Computed net spin moment per atom and degree of spin polarisation near the Fermi level of crystals that contain tin

Listed are 12 crystals that contain tin with their net spin moment per atom and degree of spin polarisation near the Fermi level, as calculated in the unnamed plane-wave code with PBEsol.

| crystal | net moment per atom (μB) | degree of spin polarisation (%) |
|---|---|---|
| HoFe2Sn2 (I4/mmm) | 1.679 | 58.39 |
| MnCoSn (P6_3/mmc) | 1.142 | 18.16 |
| Fe3Mo3Sn2 (P-6m2) | 0.860 | 6.03 |
| HoIr2Sn2 (I4/mmm) | 0.696 | 75.29 |
| MnCu2SnS4 (I-4) | 0.618 | 7.40 |
| CoSnO3 (R-3) | 0.601 | 99.20 |
| V3Mn3Sn2 (Pm) | 0.475 | 6.74 |
| Co3Ag3Sn2 (R-3m) | 0.407 | 64.20 |
| ScVSn2 (Pmn2_1) | 0.342 | 13.45 |
| CoSn (CsCl type) | 0.309 | 59.08 |
| Ni2ReSn (Heusler) | 0.308 | 12.90 |
| VMn2Sn (Heusler) | 0.239 | 82.01 |

The data gave no sign of a clear link between degree of spin polarisation near the Fermi level and net spin moment per atom. HoFe2Sn2 and CoSn had nearly the same degree of spin polarisation near the Fermi level (58.39 % and 59.08 %) but clearly different net spin moment per atom: 1.679 μB against 0.309 μB. Of the crystals listed, CoSnO3 had the highest degree of spin polarisation near the Fermi level, 99.20 %, and Fe3Mo3Sn2 the lowest degree of spin polarisation near the Fermi level, 6.03 %.